# Electron affinity, layer spacing and ionisation energy for a set of sheets that contain selenium

For 14 sheets that contain selenium, the electron affinity, layer spacing and ionisation energy were calculated with rev-vdW-DF2, using VASP 6.6.1. The values are given in the table below.

| crystal | form | electron affinity (eV) | layer spacing (Å) | ionisation energy (eV) |
|---|---|---|---|---|
| Ge2Sb2Se5 | 2 layers | 4.9 | 16.13 | 5.1 |
| Sb4Te5Se | 2 layers | 4.7 | 10.13 | 5.0 |
| BiSb3Te2Se4 | 3 layers | 5.0 | 9.77 | 5.4 |
| GaSe | 4 layers | 4.4 | 8.05 | 5.4 |
| WSe2 | parallel, Se over Se | 3.9 | 7.18 | 5.3 |
| MoSe2 | parallel, Se over Se | 4.1 | 7.15 | 5.5 |
| WMoTeSe3 | 2 layers | 3.9 | 6.55 | 4.8 |
| W2Se3S | 2 layers | 3.8 | 6.51 | 5.0 |
| ZrTi2Sn2Se10 | 2 layers | 5.7 | 6.12 | 5.7 |
| SnSe2 | 2 layers | 5.6 | 6.06 | 6.1 |
| B2SeC | 3 layers | 3.8 | 5.93 | 4.1 |
| AlSe | 5 layers | 3.8 | 5.46 | 5.1 |
| PtSe2 | 2 layers | 4.9 | 5.14 | 5.1 |
| PtSeS | 3 layers | 5.0 | 5.00 | 5.4 |

The smallest layer spacing is obtained for PtSeS, with 5.00 Å, and the largest for Ge2Sb2Se5, with 16.13 Å. No consistent connection is found between the layer spacing and the ionisation energy of the crystals listed. For the 3 crystals that contain antimony, the mean layer spacing is 12.01 Å. For the remaining crystals it is 6.29 Å.